This table covers 12 antimony-doped crystals. The change in volume per atom and distance to the site's neighbours shown for each were calculated with SevenNet-0+D3(BJ), with SevenNet 0.13.0 as the code.

```
crystal     crystal structure                      defect  change in volume (%)  mean distance to neighbours (Å)
SiO2                     Fddd  Sb-doped, cell of 36 atoms                 2.299                           1.9847
SnSiO4                   Cmmm  Sb-doped, cell of 24 atoms                 6.001                           2.0652
SiS2                   P2_1/c  Sb-doped, cell of 36 atoms                 1.714                           2.4811
SiSn              zinc blende  Sb-doped, cell of 32 atoms                 0.089                           2.5995
InCuTe2                 I-42d  Sb-doped, cell of 32 atoms                -0.111                           2.6586
W3MoSe3S5                P3m1  Sb-doped, cell of 36 atoms                 0.735                           2.6938
WMo3S8                   Pmm2  Sb-doped, cell of 24 atoms                 1.710                           2.6984
TiSnSe4                  P3m1  Sb-doped, cell of 24 atoms                -0.413                           2.7127
Mo4Se3S5                 P3m1  Sb-doped, cell of 36 atoms                 0.478                           2.7128
SnSe2               CdI2 type  Sb-doped, cell of 27 atoms                 0.075                           2.7761
In4TeSe2S                P3m1  Sb-doped, cell of 32 atoms                 0.107                           2.7932
Ga3InTeSe3               P3m1  Sb-doped, cell of 32 atoms                -0.483                           2.8078
```

Broadly speaking, the crystals whose distance to the site's neighbours is larger are the ones whose change in volume per atom is smaller. For Sb-doped Mo4Se3S5 against Sb-doped InCuTe2 it works the other way: the larger distance to the site's neighbours belongs to Sb-doped Mo4Se3S5 (2.7128 Å against 2.6586 Å), but the change in volume per atom of Sb-doped Mo4Se3S5 is larger (0.478 % against -0.111 %). The same happens with Sb-doped WMo3S8 and Sb-doped SiSn. The distance to the site's neighbours of Sb-doped WMo3S8, at 2.6984 Å, is larger than the 2.5995 Å of Sb-doped SiSn, but the change in volume per atom of Sb-doped WMo3S8 is larger, at 1.710 % against 0.089 %. On average, the distance to the site's neighbours is 2.2826 Å for the 4 crystals that contain silicon and 2.7317 Å for all others. For the distance to the site's neighbours, the range runs from 1.9847 Å for Sb-doped SiO2 up to 2.8078 Å for Sb-doped Ga3InTeSe3.